The table lists 12 crystals that contain silicon with their density of states near the Fermi level and Fermi velocity. We calculate all values with PBE in CP2K. The geometries are those relaxed with PBEsol, not with the method used for the values.

| crystal | DOS within 0.2 eV of the Fermi level (states/eV per atom) | mean Fermi velocity (×10⁵ m/s) |
|---|---|---|
| Co2NiSi (Heusler) | 1.121 | 2.5 |
| Cr3Si (Fm-3m) | 0.972 | 2.9 |
| V2SiC (R-3m) | 0.960 | 2.9 |
| VMoSiC (P3m1) | 0.747 | 2.5 |
| ZrVSi2 (Pmmm) | 0.734 | 3.8 |
| NbCrSiC (R3m) | 0.675 | 3.0 |
| ZrMoSi2 (R-3m) | 0.629 | 3.5 |
| TiTaSi2 (R-3m) | 0.593 | 4.2 |
| Ti2SiGe (Pmmm) | 0.577 | 3.9 |
| Co2SiGe (P4/mmm) | 0.494 | 4.2 |
| HfWSiC (R3m) | 0.375 | 4.0 |
| CoSi2 (fluorite) | 0.341 | 7.5 |

CoSi2 shows the lowest density of states near the Fermi level, 0.341 states/eV per atom. Co2NiSi shows the highest, 1.121 states/eV per atom. As a rule, a higher Fermi velocity comes with a lower density of states near the Fermi level. The rule is a tendency, not a law. An exception is Cr3Si against VMoSiC: Cr3Si has the higher Fermi velocity of the two (2.9 ×10⁵ m/s against 2.5 ×10⁵ m/s), yet its density of states near the Fermi level of 0.972 states/eV per atom is higher than that of VMoSiC (0.747 states/eV per atom).

We cannot tell from these calculations whether all the crystals can be made. Some of them are so far only on paper.